Listed below are 7 crystals of 5 elements with their Young's modulus, Poisson's ratio, density and volume per atom. All values were calculated with SevenNet-0+D3(BJ), using SevenNet.

\begin{tabular}{lrrrr}
\hline
crystal & Young's modulus (GPa) & Poisson's ratio & density (g/cm³) & volume per atom (Å³) \\
\hline
CuPbH12N2O6 (P-1) & 35.70 & 0.34 & 3.829 & 8.0 \\
Ba4Zr2HfPbO12 (I4/mmm) & 209.21 & 0.26 & 7.147 & 15.2 \\
Mg4Zr2SiSnN8 (P1) & 138.93 & 0.33 & 4.239 & 13.2 \\
BaSr2MgGe2O8 (P-3m1) & 134.41 & 0.26 & 5.147 & 14.1 \\
Ba2Sr4SnPbO2 (P-4m2) & 53.69 & 0.30 & 5.593 & 29.2 \\
PH2C8SF3 (P-1) & 18.29 & 0.32 & 2.008 & 12.0 \\
ScTaSiGeO8 (I-4m2) & 230.27 & 0.32 & 5.746 & 10.9 \\
\hline
\end{tabular}

Mean Poisson's ratio: 0.27 for the 3 crystals that contain barium, 0.33 for the rest. Broadly, as the volume per atom rises here, the Poisson's ratio falls. Mg4Zr2SiSnN8 goes against this. Its volume per atom is larger than that of ScTaSiGeO8 (13.2 Å³ against 10.9 Å³), yet its Poisson's ratio is higher (0.33 against 0.32).